The table lists the maximum atomic spin moment and density of states near the Fermi level of 15 crystals of space group P4/mmm that contain cobalt. All values were calculated with PBE in VASP.

| crystal | max. spin moment of an atom (μB) | DOS within 0.2 eV of the Fermi level (states/eV per atom) |
|---|---|---|
| CoNiRu2 | 1.569 | 1.552 |
| AlFe2Co3 | 2.783 | 0.455 |
| Co7Cu | 1.664 | 1.129 |
| TiTaCo6 | 1.064 | 1.129 |
| FeCoNi6 | 2.868 | 1.299 |
| CsLiCoF4 | 2.666 | 0.673 |
| Fe2Co2NiPt | 2.771 | 0.893 |
| BaLaCo2O6 | 1.765 | 0.838 |
| CoAgO2 | 2.598 | 0.929 |
| CoNi6Pd | 1.835 | 1.443 |
| FeCoNi5Pt | 2.878 | 1.182 |
| TaCo6W | 0.251 | 0.903 |
| TaAlCo2 | 0.888 | 0.740 |
| MnFe2Co2Ni | 3.199 | 0.932 |
| Co6PbSb | 1.121 | 1.637 |

In this table, the density of states near the Fermi level and the maximum atomic spin moment show no clear relation. 3 crystals in the table contain tantalum. Their mean maximum atomic spin moment is 0.734 μB. The mean for the other crystals is 2.310 μB.